## Calculated ionisation energy and band gap of films with (11-20) faces

The following table holds calculated ionisation energy and band gap for 9 films with (11-20) faces. GPAW with local orbitals was used with PBE for all of them.

```
crystal,crystal structure,film,ionisation energy (eV),band gap (eV)
SnPbTeS(11-20),R3m,6.6 Å,4.29,0.492
Si5Sn(11-20),P3m1,"6.0 Å, H-capped",4.78,1.560
Si3GeSn2(11-20),P3m1,"4.2 Å, H-capped",4.96,2.066
MgPbTeSe(11-20),R3m,8.5 Å,5.07,1.554
B2PN(11-20),R3m,5.8 Å,5.19,1.193
CdSiN2(11-20),R3m,6.3 Å,5.21,0.645
AlBN2(11-20),R3m,5.7 Å,5.30,2.660
ZnGeAsP(11-20),R3m,4.0 Å,5.41,1.152
Cd2SeS(11-20),P3m1,8.6 Å,6.02,1.719
```

There is no clear link between the band gap and the ionisation energy in this set. AlBN2(11-20) has the largest band gap, with 2.660 eV. SnPbTeS(11-20) has the smallest, with 0.492 eV.